This table contains 11 crystals that contain manganese. Their density, formation energy and mean nearest-neighbour distance were not taken from experiment but calculated with LDA in Quantum ESPRESSO 7.5.

```
crystal    structure  density (g/cm³)  formation energy (eV/atom)  mean nearest-neighbour distance (Å)
Mn6ZnGaN2      Fm-3m             8.15                      -0.437                               1.9974
Mn2FePt3        Cmmm            15.88                      -0.116                               2.6124
MnSe2           Pa-3             7.46                      -0.365                               2.3752
MnCoSi          Pnma             7.23                      -0.436                               2.2691
MnNi            R-3m             9.44                       0.055                               2.3986
MnS2            Pa-3             5.04                      -0.736                               2.2434
Mn6NiPtN2     P4/mmm            10.34                      -0.363                               1.9763
Mn2FeAuO4       Pmmm             8.55                      -0.896                               1.9820
ZrMn2       P6_3/mmc             8.33                      -0.229                               2.5279
VMnS4           Cmmm             4.16                      -0.768                               2.2231
MnZn2Ni       P4/mmm             8.79                      -0.042                               2.4710
```

In general, a larger mean nearest-neighbour distance goes with a higher formation energy in this table, although the relation does not hold for every pair. Against this tendency, the formation energy of MnS2 (-0.736 eV/atom) is lower than that of Mn6NiPtN2 (-0.363 eV/atom), even though the mean nearest-neighbour distance of MnS2 (2.2434 Å) is larger than that of Mn6NiPtN2 (1.9763 Å). Although the mean nearest-neighbour distance is almost equal for Mn6NiPtN2 and Mn2FeAuO4, at 1.9763 Å and 1.9820 Å, the formation energy differs markedly: -0.363 eV/atom for Mn6NiPtN2 against -0.896 eV/atom for Mn2FeAuO4. The mean nearest-neighbour distance ranges from 1.9763 Å for Mn6NiPtN2 to 2.6124 Å for Mn2FePt3.